Table of density of states near the Fermi level and maximum atomic spin moment for films with (10-10) faces

The table lists the density of states near the Fermi level and maximum atomic spin moment of 10 films with (10-10) faces. All values were calculated with LDA in VASP. The geometries come from an earlier relaxation with PBEsol, a separate method.

```
crystal	crystal structure	film	DOS within 0.2 eV of the Fermi level (states/eV per atom)	max. spin moment of an atom (μB)
V3P2Se(10-10)	–	8 Å, Se at the surface	1.06	0.0
V3P2S(10-10)	–	8 Å, S at the surface	1.05	0.0
V3AsP2(10-10)	–	8 Å, As at the surface	1.02	0.0
CoPd(10-10)	–	9 Å, Co at the surface	1.68	1.9
Ti2Cr2Sb3As(10-10)	–	14 Å, As at the surface	0.66	2.7
TiCrSb2(10-10)	–	14 Å, Sb at the surface	0.64	2.7
Ti2Cr2BiSb3(10-10)	–	14 Å, Bi at the surface	0.63	2.8
MnFeTe2(10-10)	P-3m1	7.0 Å	0.85	3.2
MnPdGe(10-10)	–	10 Å, Pd at the surface	0.53	3.4
MnSe(10-10)	NiAs type	9.8 Å	0.87	3.6
```

Where the density of states near the Fermi level is higher, the maximum atomic spin moment is usually smaller. Compare MnSe(10-10) with TiCrSb2(10-10). The density of states near the Fermi level is higher for MnSe(10-10) (0.87 states/eV per atom against 0.64 states/eV per atom). The maximum atomic spin moment is larger for MnSe(10-10) (3.6 μB against 2.7 μB). This runs against the tendency.